Table: maximum zone-centre phonon frequency without LO shift, density, bulk modulus and minimum optical phonon frequency of crystals of three elements

The table below lists 11 crystals of three elements with their maximum zone-centre phonon frequency without LO shift, density, bulk modulus and minimum optical phonon frequency. All values were calculated with PBEsol in the unnamed plane-wave code.

| crystal | structure | max. phonon at Γ, no LO shift (cm⁻¹) | density (g/cm³) | bulk modulus (GPa) | min. optical phonon at Γ (cm⁻¹) |
|---|---|---|---|---|---|
| MnNiSn | P6_3/mmc | 247.7 | 8.955 | 129.7 | 79.6 |
| TaW2N3 | P-62m | 590.7 | 15.968 | 390.9 | 115.5 |
| In7AsP6 | Cm | 328.9 | 4.900 | 65.1 | 47.7 |
| MnFeB2 | Pmn2_1 | 779.8 | 6.953 | 300.4 | 231.9 |
| GaAg2Au | P-6m2 | 192.3 | 12.085 | 121.3 | 49.3 |
| Cd2TeS | P3m1 | 257.5 | 5.465 | 48.1 | 31.6 |
| Ru4Si3Pb | R3 | 404.6 | 10.035 | 193.6 | 109.7 |
| Al4GaN5 | R-3m | 828.8 | 4.837 | 257.4 | 135.1 |
| NbCrC2 | P4/mmm | 666.5 | 7.052 | 277.0 | 186.4 |
| Ga3SbAs2 | P3m1 | 256.1 | 5.405 | 61.3 | 43.7 |
| TiWC2 | Pmm2 | 640.3 | 10.198 | 292.5 | 153.6 |

The highest maximum zone-centre phonon frequency without LO shift in the table belongs to Al4GaN5, with 828.8 cm⁻¹, and the lowest to GaAg2Au, with 192.3 cm⁻¹. Crystals with a higher maximum zone-centre phonon frequency without LO shift mostly have a higher minimum optical phonon frequency as well. This does not hold for Cd2TeS and GaAg2Au. The maximum zone-centre phonon frequency without LO shift of Cd2TeS is higher (257.5 cm⁻¹ against 192.3 cm⁻¹), but its minimum optical phonon frequency of 31.6 cm⁻¹ is lower than the 49.3 cm⁻¹ of GaAg2Au.